The table covers 11 crystals that contain hydrogen. For each one it lists the elastic constant C12, shear modulus and minimum optical phonon frequency, as calculated in UPET with PET-OMat-S.

| crystal | structure | C12 (GPa) | shear modulus (GPa) | min. optical phonon at Γ (cm⁻¹) |
|---|---|---|---|---|
| NbH2 | fluorite | 153 | 74 | 1084 |
| TiMoHN | R3m | 131 | 118 | 190 |
| LaLuH6 | R-3m | 49 | 32 | 23 |
| Mg3H3N | Pm-3m | 39 | 66 | 178 |
| LaScH4 | R-3m | 38 | 37 | 118 |
| LiAu2H6 | P321 | 36 | 26 | -67 |
| Mg3PH3 | Pm-3m | 23 | 38 | -277 |
| Mg3AsH3 | Pm-3m | 22 | 34 | -301 |
| K2FeAgH6 | P4/mmm | 22 | 26 | 67 |
| Mg3SbH3 | Pm-3m | 19 | 25 | -444 |
| SrSbH | R3m | 18 | 14 | 96 |

Of all the crystals listed, NbH2 has the highest minimum optical phonon frequency (1084 cm⁻¹) and Mg3SbH3 the lowest (-444 cm⁻¹). A higher minimum optical phonon frequency usually goes with a higher elastic constant C12 in this table. This is a tendency, and it has exceptions. A counterexample is SrSbH, which has a higher minimum optical phonon frequency than Mg3PH3 (96 cm⁻¹ against -277 cm⁻¹) and still an elastic constant C12 that is lower (18 GPa against 23 GPa). Consider Mg3PH3 -277 cm⁻¹, Mg3AsH3 -301 cm⁻¹, Mg3SbH3 -444 cm⁻¹. One element is replaced by the next one down its group each time, and each time the minimum optical phonon frequency goes down. Whenever the phonon table shows a negative frequency, keep in mind that it is really an imaginary one. Its presence means that this form of the structure is not stable.